Below are the density of states near the Fermi level, formation energy, lattice parameter a and Fermi velocity of 8 crystals of the Cu3Au type, all calculated with rev-vdW-DF2 using CP2K.

```
crystal  DOS within 0.2 eV of the Fermi level (states/eV per atom)  formation energy (eV/atom)   a (Å)  mean Fermi velocity (×10⁵ m/s)
Sc3Zn                                                        1.408                     -0.1208  4.3642                             1.8
Mg3Zn                                                        0.402                     -0.0039  4.3553                            11.3
Ag3Au                                                        0.266                     -0.0493  4.1151                            10.8
Ag3Pt                                                        0.318                      0.0232  4.0789                             8.9
ZnPt3                                                        0.880                     -0.3101  3.9153                             4.4
TaRh3                                                        0.540                     -0.6297  3.8782                             5.2
GaIr3                                                        1.162                      0.0233  3.8645                             2.9
AlIr3                                                        1.042                     -0.2881  3.8459                             3.3
```

At the top of the density of states near the Fermi level range is Sc3Zn with 1.408 states/eV per atom, and at the bottom is Ag3Au with 0.266 states/eV per atom. Where the Fermi velocity is higher, the density of states near the Fermi level is mostly lower. Against this trend, Mg3Zn has a density of states near the Fermi level of 0.402 states/eV per atom, which is higher than the 0.266 states/eV per atom of Ag3Au, although its Fermi velocity of 11.3 ×10⁵ m/s is higher than the 10.8 ×10⁵ m/s of Ag3Au.